Crystals of space group Imm2 that contain tin: estimated Vickers hardness and lattice parameter a

This entry collects estimated Vickers hardness and lattice parameter a for 12 crystals of space group Imm2 that contain tin. None of the values is measured: I calculated all of them in UPET 0.3.1 with PET-OMAD-S.

```
crystal     estimated Vickers hardness (GPa)  a (Å)
Si5Sn                                   5.99   3.96
Si4Ge4SnC                               6.84   3.77
Si3GeSn2                                4.73   4.11
Si2Ge3Sn                                5.15   4.04
Si3Ge3Sn4                               4.16   4.18
SiSn                                    3.57   4.21
Si3Ge4Sn2C                              4.02   3.83
SiGe3Sn2                                4.34   4.18
Si4Ge5Sn                                5.76   3.98
Si3Ge2Sn                                5.45   4.00
Si9Sn                                   6.50   3.91
Si5Ge7Sn2                               5.56   4.01
```

I find the highest estimated Vickers hardness for Si4Ge4SnC and the lowest for SiSn, at 6.84 GPa and 3.57 GPa respectively. On the whole, the estimated Vickers hardness is lower where the lattice parameter a is larger. The tendency does not hold for Si5Ge7Sn2 and Si3Ge4Sn2C: with 4.01 Å the lattice parameter a of Si5Ge7Sn2 is larger than the 3.83 Å of Si3Ge4Sn2C, while the estimated Vickers hardness of Si5Ge7Sn2, 5.56 GPa, is higher than that of Si3Ge4Sn2C, 4.02 GPa.